## Films with (110) faces: minimum direct gap and surface energy

The following 14 films with (110) faces were calculated with r2SCAN in the unnamed plane-wave code, and the table reports their minimum direct gap and surface energy.

| crystal | crystal structure | film | minimum direct gap (eV) | surface energy (J/m²) |
|---|---|---|---|---|
| CuI(110) | zinc blende | 19.0 Å | 1.9 | 0.142 |
| BiAsSe(110) | Pnma | 5.2 Å | 1.3 | 0.272 |
| ThCl4(110) | I4_1/amd | 11.9 Å | 4.1 | 0.292 |
| Cs2YAgF6(110) | Fm-3m | 13.3 Å | 3.2 | 0.322 |
| AlAgSe2(110) | I-42d | 4.3 Å | 3.3 | 0.367 |
| K2O(110) | antifluorite | 6.7 Å | 1.4 | 0.413 |
| ZnCdO2(110) | P4/mmm | 6.8 Å | 1.9 | 0.610 |
| Mg2V2O7(110) | C2/m | 5.0 Å | 3.2 | 0.669 |
| CdSiP2(110) | I-42d | 10.0 Å | 1.3 | 0.814 |
| LaH3(110) | Fm-3m | 9.7 Å | 1.1 | 0.845 |
| SiO2(110) | rutile | 6.0 Å | 5.1 | 1.100 |
| HfSnO4(110) | I4_1/amd | 9.6 Å | 2.6 | 1.135 |
| MgO(110) | rock salt | 16.4 Å | 2.8 | 2.484 |
| BN(110) | zinc blende | 3.8 Å | 1.3 | 3.240 |

The minimum direct gap and the surface energy appear to be unrelated for the crystals considered here. Among the crystals listed, SiO2(110) has the largest minimum direct gap, at 5.1 eV, while LaH3(110) has the smallest, at 1.1 eV.